### Results for crystals of space group I2_12_12_1: Poisson's ratio, volume per atom and transverse speed of sound

Below are the Poisson's ratio, volume per atom and transverse speed of sound of 13 crystals of space group I2_12_12_1. They were calculated with VASP, using PBEsol.

| crystal | Poisson's ratio | volume per atom (Å³) | transverse speed of sound (km/s) |
|---|---|---|---|
| SiC | 0.25 | 10.9 | 6.171 |
| PNO | 0.10 | 12.6 | 4.449 |
| SiGe | 0.22 | 21.3 | 3.790 |
| ZnSiAsP | 0.25 | 20.0 | 3.451 |
| AlGaAsP | 0.26 | 21.5 | 3.391 |
| SiSn | 0.25 | 26.6 | 2.838 |
| MgGeAsP | 0.31 | 23.2 | 2.754 |
| AsNO | 0.23 | 15.1 | 2.562 |
| AlGaBiAs | 0.27 | 26.9 | 2.250 |
| Na2MgSeS | 0.31 | 26.0 | 2.215 |
| CdAsP | 0.29 | 23.1 | 2.126 |
| AlAgTeSe | 0.35 | 26.9 | 1.812 |
| AlAgSeS | 0.41 | 22.3 | 1.665 |

Transverse speed of sound and volume per atom tended to move in opposite directions: where the transverse speed of sound was higher, the volume per atom was mostly smaller. One exception was SiSn: its transverse speed of sound was higher than that of AlAgSeS (2.838 km/s against 1.665 km/s), yet its volume per atom was larger (26.6 Å³ against 22.3 Å³). The 3 crystals that contain selenium had a mean volume per atom of 25.1 Å³, the others one of 20.1 Å³.